For 12 crystals that contain cadmium, the formation energy and effective hole mass were calculated in GPAW with PBEsol, and the table collects the results. Unlike the other columns, the mean atomic mass was fixed by the formula alone.

| crystal | formation energy (eV/atom) | mean atomic mass (u) | hole mass (mₑ) |
|---|---|---|---|
| Mg4Zn2CdHgS8 (Cm) | -1.0127 | 49.8 | 0.40 |
| Mg3CdHgSe4S (Pm) | -0.9059 | 73.4 | 0.28 |
| Cd3TeSeS (Pmm2) | -0.5095 | 96.0 | 0.14 |
| AlCdNO (Pmc2_1) | -1.2989 | 42.3 | 1.05 |
| ZnCdHg4Te6 (C2) | -0.1772 | 145.5 | 0.44 |
| ZnCd2Se3 (I-4m2) | -0.5877 | 87.9 | 0.16 |
| Lu2CdSe4 (spinel) | -1.4408 | 111.2 | 0.27 |
| Ca2MgCd3Sb4 (Cm) | -0.5261 | 92.9 | 0.16 |
| Mg5Cd3Se8 (P222) | -0.9687 | 68.2 | 0.37 |
| CdPbSb4O12 (P-31m) | -1.4588 | 55.5 | 1.40 |
| Cd4TeSe3 (P-43m) | -0.5083 | 101.8 | 0.12 |
| Mg4CdO5 (Immm) | -2.3729 | 29.0 | 1.75 |

Mg4CdO5 had the largest effective hole mass, 1.75 mₑ, and Cd4TeSe3 the smallest, 0.12 mₑ. A higher formation energy tended to go with a smaller effective hole mass. A counterexample was ZnCdHg4Te6 compared with ZnCd2Se3. Its formation energy of -0.1772 eV/atom exceeded the -0.5877 eV/atom of ZnCd2Se3, but its effective hole mass of 0.44 mₑ was larger than the 0.16 mₑ of ZnCd2Se3. A close match in formation energy between Lu2CdSe4 and CdPbSb4O12, -1.4408 eV/atom and -1.4588 eV/atom, did not carry over to the effective hole mass, which was 0.27 mₑ and 1.40 mₑ.